# A survey of longitudinal speed of sound and elastic constant C12 in crystals that contain silicon

The table below lists the calculated longitudinal speed of sound and elastic constant C12 of 12 crystals that contain silicon, obtained with GFN1-xTB in tblite.

| crystal | structure | longitudinal speed of sound (km/s) | C12 (GPa) |
|---|---|---|---|
| Si5CN8 | I-4 | 10.89 | 198 |
| Si7SnC8 | F-43m | 9.92 | 140 |
| CoSi | P2_13 | 6.84 | 134 |
| SiC5 | P-3m1 | 14.74 | 129 |
| Si4GePbN8 | I-4 | 7.18 | 128 |
| Si5PbC6 | P31m | 8.42 | 116 |
| Si4PbC5 | I-4 | 8.13 | 105 |
| SiSn4 | R-3m | 3.57 | 64 |
| SiGe3Sn2 | P3m1 | 4.18 | 61 |
| SiSn2 | P3m1 | 4.13 | 54 |
| Si9Sn | R3m | 6.95 | 52 |
| Si5Ge6Sn | P3m1 | 5.38 | 50 |

At one end of the range sits Si5CN8, with an elastic constant C12 of 198 GPa. At the other end is Si5Ge6Sn, with 50 GPa. Looking down the table, the crystals with a higher elastic constant C12 mostly show a higher longitudinal speed of sound as well. CoSi does not fit this tendency: its elastic constant C12 is higher than that of Si5PbC6 (134 GPa against 116 GPa), yet its longitudinal speed of sound is lower (6.84 km/s against 8.42 km/s).